This table covers 8 crystals that contain tungsten. The formation energy and mean nearest-neighbour distance shown for each were computed with PBE, and the runs were done in VASP 6.6.1.

| crystal | structure | formation energy (eV/atom) | mean nearest-neighbour distance (Å) |
|---|---|---|---|
| Mn2WSn | Heusler | 0.1541 | 2.6382 |
| Hf3Zn4W3 | Amm2 | 0.1501 | 2.5320 |
| W2SiGeO8 | Pmmm | -1.8260 | 1.8949 |
| HfWSn2O8 | Pmmm | -2.1099 | 2.0504 |
| Ta2Co9W | P-3m1 | -0.1811 | 2.5381 |
| Mn3WO8 | C2/m | -1.8286 | 1.9230 |
| LiNbWO6 | R3 | -2.4027 | 1.8851 |
| WMoSi2Ge2 | Cm | -0.2015 | 2.6332 |

Of all the crystals listed, Mn2WSn has the largest mean nearest-neighbour distance (2.6382 Å) and LiNbWO6 the smallest (1.8851 Å). Crystals with a larger mean nearest-neighbour distance mostly have a higher formation energy as well, though the trend is not strict. The trend does not hold for HfWSn2O8 and W2SiGeO8. With 2.0504 Å against 1.8949 Å, HfWSn2O8 has the larger mean nearest-neighbour distance, and still its formation energy, at -2.1099 eV/atom, is lower than that of W2SiGeO8, at -1.8260 eV/atom. Comparing WMoSi2Ge2 with Hf3Zn4W3 gives a further exception. The mean nearest-neighbour distance is larger for WMoSi2Ge2 (2.6332 Å against 2.5320 Å), but the formation energy of WMoSi2Ge2 is lower (-0.2015 eV/atom against 0.1501 eV/atom).